The following table gives the minimum optical phonon frequency and density of 7 elemental crystals, as calculated in SIESTA with AM05.

```
crystal,min. optical phonon at Γ (cm⁻¹),density (g/cm³)
Rh (P6_3/mmc),105.0,12.6
Y (hcp),88.5,4.7
Cu (P6_3/mmc),88.3,9.5
Te (P3_221),78.9,6.4
Lu (hcp),71.3,10.5
Ge (P6_3/mmc),61.3,5.1
Tl (hcp),31.6,11.5
```

Knowing the minimum optical phonon frequency of a crystal in this table says little about its density. The highest minimum optical phonon frequency in the table belongs to Rh (105.0 cm⁻¹), and the lowest belongs to Tl (31.6 cm⁻¹).